### Computed density of states near the Fermi level and distance to the site's neighbours: point defects in crystals that contain scandium

GPAW calculations with PBE give the density of states near the Fermi level and distance to the site's neighbours listed here for 10 point defects in crystals that contain scandium.

| crystal | crystal structure | defect | DOS within 0.4 eV of the Fermi level (states/eV per atom) | mean distance to neighbours (Å) |
|---|---|---|---|---|
| ScNbTe2Se2 | – | 25% Sn, sheet | 0.391 | 2.970 |
| ScVSi2S2 | P4mm | Ti-doped, cell of 24 atoms | 0.412 | 2.638 |
| ScAl3 | P4/mmm | 8.33% Ge, −1.5% biaxial strain in the (001) plane | 0.349 | 2.896 |
| ScAl2 | cubic Laves | 25% Hf | 0.475 | 3.157 |
| ScNiSi | Pnma | 25% Hf | 0.549 | 2.983 |
| ScAl2P3 | P-6m2 | C-doped, cell of 24 atoms | 0.299 | 2.250 |
| Sc3V3Tl2C2 | P-4m2 | 25% Au | 0.630 | 3.054 |
| Sc2PBr3 | P4/mmm | Se-doped, cell of 24 atoms | 0.277 | 2.848 |
| Sc2PCl3 | P4/mmm | S-doped, cell of 24 atoms | 0.229 | 2.666 |
| LiScSn | half-Heusler | Zn-doped, cell of 24 atoms | 0.269 | 2.775 |

Density of states near the Fermi level ranges from 0.229 states/eV per atom for S-doped Sc2PCl3 to 0.630 states/eV per atom for Sc3V3Tl2C2 with 25% Au. Where the distance to the site's neighbours is larger, the density of states near the Fermi level is usually higher too. Compare Se-doped Sc2PBr3 and Ti-doped ScVSi2S2: the distance to the site's neighbours is larger for Se-doped Sc2PBr3 (2.848 Å, against 2.638 Å), but the density of states near the Fermi level is lower (0.277 states/eV per atom, against 0.412 states/eV per atom). For Ti-doped ScVSi2S2 and S-doped Sc2PCl3 the distance to the site's neighbours is close, 2.638 Å and 2.666 Å, while the density of states near the Fermi level is clearly apart, 0.412 states/eV per atom and 0.229 states/eV per atom.